The table lists the minimum direct gap, effective hole mass, birefringence and electronic permittivity of 8 crystals that contain oxygen, calculated with PBEsol in VASP 6.6.1.

| crystal | minimum direct gap (eV) | hole mass (mₑ) | birefringence, extraordinary less ordinary index | electronic relative permittivity |
|---|---|---|---|---|
| ZrTiPb2O6 (I4/m) | 2.21 | 0.7 | 0.0217 | 7.59 |
| LiTaO3 (P4/mbm) | 2.67 | 1.8 | 0.0021 | 5.46 |
| Ba2TaAsO6 (Fm-3m) | 2.19 | 0.3 | 0.0000 | 6.21 |
| LaScAl2O6 (R32) | 3.82 | 1.0 | -0.0462 | 4.72 |
| ZrSiO4 (P4/nbm) | 3.52 | 1.9 | -0.0765 | 4.73 |
| Zr2HfTiO8 (I-4) | 3.48 | 1.6 | -0.1391 | 5.69 |
| YAuO2 (R-3m) | 2.56 | 0.5 | -0.1407 | 5.70 |
| SrBi2O6 (P-31m) | 1.55 | 3.7 | -0.3333 | 4.47 |

The effective hole mass and the electronic permittivity broadly move in opposite directions: where the effective hole mass is larger, the electronic permittivity is mostly lower. One counterexample is LiTaO3, whose effective hole mass of 1.8 mₑ is larger than that of LaScAl2O6 (1.0 mₑ), although its electronic permittivity, 5.46, is higher than the 4.72 of LaScAl2O6. The effective hole mass ranges from 0.3 mₑ for Ba2TaAsO6 to 3.7 mₑ for SrBi2O6.

Calculations of this kind do not show whether all of these crystals can be made, and some of them exist only on paper.